This update covers 8 crystals that contain sulfur, with the bulk modulus, density and formation energy of each calculated with PBE in VASP.

```
crystal      structure  bulk modulus (GPa)  density (g/cm³)  formation energy (eV/atom)
Cd3Hg2Se2S3        R3m                  49             5.90                     -0.4334
Na4SeSO8          F222                  39             2.82                     -1.5930
HfSO             P2_13                 141             8.15                     -2.5677
GeSnS2             R3m                  36             4.60                     -0.2956
ScS          rock salt                 100             3.59                     -1.8660
HfS           wurtzite                 102             8.42                     -1.0044
InCuSeS             Cc                  58             5.09                     -0.4622
Zn2Cd2TeS3        P3m1                  51             4.76                     -0.5716
```

At the top end of the formation energy column is GeSnS2 (-0.2956 eV/atom), and at the bottom end is HfSO (-2.5677 eV/atom). Where the formation energy is higher, the bulk modulus is usually lower. The trend does not hold for InCuSeS compared with Na4SeSO8. With -0.4622 eV/atom against -1.5930 eV/atom, InCuSeS has the higher formation energy, but its bulk modulus of 58 GPa is higher than that of Na4SeSO8, which is 39 GPa.